Results for crystals of space group P-4m2 that contain bismuth: mean nearest-neighbour distance and band gap

Here are the mean nearest-neighbour distance and band gap of 9 crystals of space group P-4m2 that contain bismuth. None of these values is taken from experiment: each comes from my own PBEsol calculation in SIESTA. I keep in mind that PBEsol usually gives band gaps smaller than those measured.

| crystal | mean nearest-neighbour distance (Å) | band gap (eV) |
|---|---|---|
| Zr2Co2BiSb | 2.628 | 1.04 |
| Bi2SeCl2O | 2.830 | 0.80 |
| AlGaBi2 | 2.761 | 0.00 |
| YScNi2Bi2 | 2.715 | 0.24 |
| AgBi3As2Te2 | 2.846 | 0.00 |
| Li2Mg2BiAs | 2.768 | 0.59 |
| Bi2SCl2O | 2.785 | 1.02 |
| AlInBi2 | 2.814 | 0.00 |
| Ga6BiSbAs4 | 2.525 | 0.00 |

Although AlGaBi2 and Li2Mg2BiAs have nearly equal mean nearest-neighbour distances, 2.761 Å and 2.768 Å, their band gaps of 0.00 eV and 0.59 eV are clearly different. In this table I find no clear relation between the mean nearest-neighbour distance and the band gap.